The table holds 16 crystals of three elements with their elastic constant C44, volume per atom and elastic constant C33, all calculated with PET-OMAD-S using UPET 0.3.1.

| crystal | C44 (GPa) | volume per atom (Å³) | C33 (GPa) |
|---|---|---|---|
| CdPtF6 (R-3) | 27.5 | 14.0 | 59.89 |
| SiSnPb2 (P3m1) | 14.9 | 33.7 | 77.80 |
| LiAlC (P6_3/mmc) | 41.2 | 11.8 | 41.95 |
| AgBS2 (R3m) | 16.7 | 15.8 | 234.39 |
| YZrN2 (R-3m) | 159.6 | 12.8 | 350.42 |
| Li4AgCl5 (R-3m) | 15.9 | 17.1 | 68.78 |
| Ti3SiC2 (P6_3/mmc) | 161.3 | 11.7 | 339.98 |
| GePbP2 (I-42d) | 12.1 | 23.5 | 31.47 |
| Ta6CN2 (P312) | 154.5 | 13.2 | 428.61 |
| Zr3Ge3N8 (R-3m) | 90.4 | 11.8 | 409.54 |
| HfSnS4 (I-4) | 11.1 | 28.0 | 25.22 |
| Li4WO4 (I4/m) | 67.8 | 10.0 | 260.29 |
| Al2HgS4 (I-4) | 30.7 | 22.1 | 57.53 |
| Zn5CdS6 (P3m1) | 24.8 | 20.1 | 141.04 |
| V6BiN2 (P312) | 61.3 | 13.4 | 271.02 |
| Zn2TeSe (P3m1) | 20.6 | 25.2 | 106.91 |

Crystals with a higher elastic constant C44 mostly have a smaller volume per atom, though not in every case. One exception is YZrN2: its elastic constant C44 is higher than that of Li4WO4 (159.6 GPa against 67.8 GPa), yet its volume per atom is larger (12.8 Å³ against 10.0 Å³). Taking only the 3 crystals that contain carbon, I get a mean volume per atom of 12.2 Å³. The others give 19.0 Å³.